# Comparing crystals of space group Cm that contain sulfur by density, effective hole mass, volume per atom and band gap

For each of 8 crystals of space group Cm that contain sulfur, the table gives the density, effective hole mass, volume per atom and band gap, computed with vdW-DF-C09 using the SIESTA code.

\begin{tabular}{lrrrr}
\hline
crystal & density (g/cm³) & hole mass (mₑ) & volume per atom (Å³) & band gap (eV) \\
\hline
ZrHf2Se3S3 & 6.255 & 0.344 & 23.05 & 0.430 \\
MgZnCd2S4 & 3.964 & 0.413 & 23.19 & 1.719 \\
ZrHf2TeSeS4 & 6.051 & 0.418 & 23.88 & 0.312 \\
Mg4Zn2Te3S3 & 3.711 & 0.440 & 26.36 & 1.214 \\
W4Te5S3 & 9.169 & 1.517 & 22.18 & 0.558 \\
WMoTe2S2 & 7.922 & 0.856 & 20.93 & 0.422 \\
Mg2Zn4Te3S3 & 4.391 & 0.335 & 24.87 & 0.811 \\
Cd4HgS5 & 5.469 & 0.234 & 24.61 & 0.823 \\
\hline
\end{tabular}

The volume per atom and the density pull in opposite directions for most of these crystals, a larger volume per atom generally coming with a lower density. The trend is not without exceptions. The volume per atom of Cd4HgS5 is larger than that of MgZnCd2S4, 24.61 Å³ compared with 23.19 Å³, but the density of Cd4HgS5 is higher: 5.469 g/cm³ against 3.964 g/cm³. The mean atomic mass explains why Cd4HgS5 beats MgZnCd2S4 on density despite its larger volume per atom. At 81 u against 55 u, the heavier atoms more than make up for the room they occupy. A mean volume per atom of 24.81 Å³ for the 3 crystals that contain zinc compares with 22.93 Å³ for all the others. ZrHf2Se3S3 and MgZnCd2S4 have almost the same volume per atom, 23.05 Å³ and 23.19 Å³, yet their density differs clearly: 6.255 g/cm³ against 3.964 g/cm³. For volume per atom, Mg4Zn2Te3S3 sits at the upper end of the table with 26.36 Å³ and WMoTe2S2 at the lower end with 20.93 Å³.